## Worked example on films with (001) faces: density of states near the Fermi level and work function

In the table, 15 films with (001) faces appear with their density of states near the Fermi level and work function. Each value was calculated with r2SCAN in VASP. Before these calculations, the crystal structures had been relaxed with LDA.

```
crystal	crystal structure	film	DOS within 0.2 eV of the Fermi level (states/eV per atom)	work function (eV)
Ba2IrO4(001)	–	13 Å, Ba at the surface	0.47	2.1
TiN(001)	rock salt	4.2 Å	0.53	2.6
Ti3O5(001)	Cmcm	14.6 Å	0.45	3.0
LaSi(001)	Pnma	11.9 Å	0.79	3.2
ZrHf2C3(001)	Immm	14.6 Å	0.26	3.6
MnSe(001)	rock salt	12.8 Å	0.39	3.9
Ti2Ag(001)	I4/mmm	17.8 Å	1.15	3.9
Nb2W3Mo2(001)	C2/m	14.0 Å	0.67	4.0
MgAg2(001)	Immm	17.7 Å	0.29	4.1
Ag(001)	fcc	8.0 Å	0.25	4.2
W3Si4Ge2(001)	C2/m	13.7 Å	0.47	4.3
TiSi2(001)	Cmcm	5.3 Å	0.45	4.5
VNi2(001)	Immm	14.8 Å	1.02	5.0
PdAs2(001)	Pa-3	8.9 Å	0.38	5.0
RhRu2(001)	C2/c	6.4 Å	1.38	5.1
```

- In this set, the work function ranged from 2.1 eV for Ba2IrO4(001) to 5.1 eV for RhRu2(001).
- Comparing the columns for work function and density of states near the Fermi level revealed no clear tendency in either direction.
- With a work function of 5.0 eV, PdAs2(001) was close to RhRu2(001) at 5.1 eV. Their densities of states near the Fermi level, however, were clearly apart, at 0.38 states/eV per atom and 1.38 states/eV per atom.